Below are the band gap and mean nearest-neighbour distance of 15 crystals that contain sulfur. None of these numbers comes from experiment. They were all calculated in the unnamed plane-wave code at the rVV10 level.

```
crystal     structure  band gap (eV)  mean nearest-neighbour distance (Å)
Ga2SeS2         P-3m1          0.000                                2.369
FeS            P4/nmm          0.000                                2.183
GeS              Pnma          1.328                                2.487
Pb2SeS         P4/nmm          0.360                                3.020
Al2Si2TeS        P2/m          0.985                                2.414
SiGeS4         I4_1/a          0.755                                2.188
Hf3SeS5            R3          0.883                                2.582
Zr3TiSe4S4         Cm          0.243                                2.580
NbPtSe2S2        C2/m          0.000                                2.517
Hg2SeS         P4/mmm          0.000                                2.864
SnTeS           P-6m2          0.000                                2.908
Hf3NbS8         P-3m1          0.000                                2.536
TeH2C6S2I2        P-1          0.459                                1.531
Zr2Se3S         P-3m1          0.000                                2.698
W2Se3S          P-3m1          0.655                                2.531
```

A similar mean nearest-neighbour distance does not mean a similar band gap. GeS and NbPtSe2S2 show this. The mean nearest-neighbour distance is 2.487 Å against 2.517 Å, but the band gap is 1.328 eV against 0.000 eV. In this table, knowing the mean nearest-neighbour distance of a crystal tells you little about its band gap. The two are not clearly linked.